### Calculated surface energy, minimum direct gap and mean nearest-neighbour distance for films that contain sulfur

The table lists surface energy, minimum direct gap and mean nearest-neighbour distance for 10 films that contain sulfur, all calculated at the PBEsol level with VASP.

| crystal | crystal structure | film | surface energy (J/m²) | minimum direct gap (eV) | mean nearest-neighbour distance (Å) |
|---|---|---|---|---|---|
| Mg4CdS5(100) | I-4m2 | 8.1 Å | 0.583 | 2.63 | 2.4010 |
| Na3PS4(001) | I-43m | 17.3 Å | 0.311 | 2.32 | 2.3432 |
| GaInTeS(100) | Pmn2_1 | 8.2 Å | 0.225 | 0.73 | 2.5791 |
| Ag2GeS3(100) | Cmc2_1 | 5.8 Å | 0.211 | 1.55 | 2.2864 |
| Cd4Te2SeS(11-20) | R3m | 6.6 Å | 0.295 | 1.49 | 2.6209 |
| HgS(110) | zinc blende | 4.2 Å | 0.184 | 1.21 | 2.4604 |
| Li2S(110) | antifluorite | 8.0 Å | 0.571 | 3.57 | 2.3887 |
| CuAgS(010) | Cmcm | 10.1 Å | 0.415 | 0.83 | 2.2555 |
| Zn3Te2S(11-20) | P3m1 | 6.2 Å | 0.314 | 1.91 | 2.4332 |
| CaS(001) | rock salt | 8.5 Å | 0.494 | 2.36 | 2.7868 |

In general, minimum direct gap and surface energy go up together here, with a few departures. Ag2GeS3(100) and CuAgS(010) go against this: Ag2GeS3(100) has the larger minimum direct gap (1.55 eV against 0.83 eV), yet its surface energy is lower, 0.211 J/m² against 0.415 J/m².